This table covers 8 crystals of space group P3m1 that contain carbon. For each crystal it gives the lattice parameter a and formation energy. The values come from calculations with AM05 in Quantum ESPRESSO.

```
crystal,a (Å),formation energy (eV/atom)
ZrHf2C2N,3.25,-1.310
Zr2HfCN2,3.24,-1.578
Hf2NbC2N,3.20,-1.127
TaNbC,3.10,-0.607
NbWC,3.07,-0.349
TaMoAsC,3.05,-0.212
NbVC,3.00,-0.483
TaMoCO,2.88,-0.803
```

- No crystal in the table has a lattice parameter a above that of ZrHf2C2N, which is 3.25 Å. No crystal has one below that of TaMoCO, which is 2.88 Å.
- Crystals with a larger lattice parameter a mostly have a lower formation energy.
- An exception is NbWC. Its lattice parameter a of 3.07 Å is larger than the 2.88 Å of TaMoCO. Its formation energy of −0.349 eV/atom is higher than the −0.803 eV/atom of TaMoCO.
- 3 crystals in the table contain hafnium. Their mean lattice parameter a is 3.23 Å. The mean for the others is 3.02 Å.